Crystals of space group P6_3/mmc that contain oxygen: minimum optical phonon frequency, maximum zone-centre phonon frequency without LO shift, band gap and volume per atom

The table lists minimum optical phonon frequency, maximum zone-centre phonon frequency without LO shift, band gap and volume per atom for 6 crystals of space group P6_3/mmc that contain oxygen. I calculated all values with r2SCAN in VASP.

| crystal | min. optical phonon at Γ (cm⁻¹) | max. phonon at Γ, no LO shift (cm⁻¹) | band gap (eV) | volume per atom (Å³) |
|---|---|---|---|---|
| MnPbO3 | −76.63 | 691.6 | 1.021 | 12.8 |
| SrMnO3 | −62.31 | 713.2 | 1.140 | 12.4 |
| BaMnO3 | 24.01 | 682.9 | 1.184 | 13.7 |
| GaAuO2 | 30.43 | 711.0 | 0.244 | 12.1 |
| GaAgO2 | 53.34 | 697.1 | 1.114 | 12.0 |
| BaO | 76.37 | 253.1 | 2.525 | 24.8 |

BaO has the largest band gap in the table, 2.525 eV. GaAuO2 has the smallest, 0.244 eV. The volume per atom and the band gap tend to rise together in this table. One exception: MnPbO3 has a larger volume per atom than SrMnO3, 12.8 Å³ against 12.4 Å³, but its band gap is smaller, 1.021 eV against 1.140 eV. In this table I list a negative frequency where the mode is imaginary. An imaginary mode means the structure is not stable in this form.